## Mean nearest-neighbour distance and lattice parameter b of crystals of space group Ama2 that contain tellurium

Calculated values of mean nearest-neighbour distance and lattice parameter b for 7 crystals of space group Ama2 that contain tellurium follow. Method: MACE-MPA-0, program: MACE 0.3.16.

| crystal | mean nearest-neighbour distance (Å) | b (Å) |
|---|---|---|
| GaInAg2Te4 | 2.73 | 9.152 |
| SnPb2Te4 | 2.93 | 11.398 |
| ZnCu2GeTe4 | 2.61 | 8.654 |
| Ag2GePbTe4 | 2.74 | 11.449 |
| In2CdTe2Se2 | 2.70 | 8.957 |
| CdCu2GeTe4 | 2.62 | 8.722 |
| AlCuTe2 | 2.60 | 8.638 |

Ag2GePbTe4 has the largest lattice parameter b in the table, 11.449 Å, and AlCuTe2 the smallest, 8.638 Å. Where the mean nearest-neighbour distance is larger, the lattice parameter b is usually larger too. Compare SnPb2Te4 with Ag2GePbTe4: mean nearest-neighbour distance 2.93 Å and 2.74 Å, lattice parameter b 11.398 Å and 11.449 Å. Here the larger mean nearest-neighbour distance comes with the smaller lattice parameter b. A pair close in mean nearest-neighbour distance is GaInAg2Te4 and Ag2GePbTe4 (2.73 Å, 2.74 Å). Their lattice parameters b are 9.152 Å and 11.449 Å.